The table below lists the volume per atom, formation energy and effective hole mass of 8 crystals of three elements, all calculated with MS2 in VASP 6.6.1.

| crystal | structure | volume per atom (Å³) | formation energy (eV/atom) | hole mass (mₑ) |
|---|---|---|---|---|
| InBN2 | P-4m2 | 9.92 | −0.003 | 0.309 |
| Zr3Si5C8 | P-4 | 12.36 | −0.012 | 0.845 |
| ZnCdSe2 | P-4m2 | 25.51 | −0.603 | 0.237 |
| MgPbSe2 | P6_3mc | 31.82 | −0.775 | 0.560 |
| Rb2CdI4 | I4/mmm | 45.96 | −1.240 | 0.572 |
| KTlBr2 | P-3m1 | 36.66 | −1.352 | 1.206 |
| Rb2CdCl4 | I4/mmm | 31.84 | −1.700 | 0.785 |
| CsLuS2 | R-3m | 27.34 | −1.922 | 0.539 |

The largest volume per atom in the table belongs to Rb2CdI4 (45.96 Å³), and the smallest to InBN2 (9.92 Å³). A larger volume per atom usually goes with a lower formation energy in this table. A case that does not fit is the comparison of Rb2CdI4 (volume per atom 45.96 Å³, formation energy −1.240 eV/atom) with CsLuS2 (volume per atom 27.34 Å³, formation energy −1.922 eV/atom), where the larger volume per atom is accompanied by a higher formation energy.